# Calculated shear modulus, bulk modulus and lattice parameter a for crystals of space group P-6 that contain antimony

The following shear modulus, bulk modulus and lattice parameter a of 6 crystals of space group P-6 that contain antimony were calculated with MACE at the MACE-MPA-0 level.

```
crystal,shear modulus (GPa),bulk modulus (GPa),a (Å)
Zr12AlInCo2Sb2,47.3,107.5,7.749
Ca3Li3SbAsP,32.2,43.5,7.265
Ca3Cu3SbAsP,27.6,61.2,6.995
Mn3Cu3SbP2,27.4,68.8,6.335
Mn3Fe3SbP2,50.3,125.8,6.169
Mn3Co3SbAsP,55.0,132.8,6.148
```

Crystals with a larger lattice parameter a mostly have a lower bulk modulus, though not without exception. The tendency does not hold for Zr12AlInCo2Sb2 and Ca3Cu3SbAsP. With a larger lattice parameter a (7.749 Å against 6.995 Å), Zr12AlInCo2Sb2 still has a higher bulk modulus (107.5 GPa against 61.2 GPa). Averaged over the 3 crystals that contain manganese, the lattice parameter a is 6.217 Å, compared with 7.336 Å for the rest.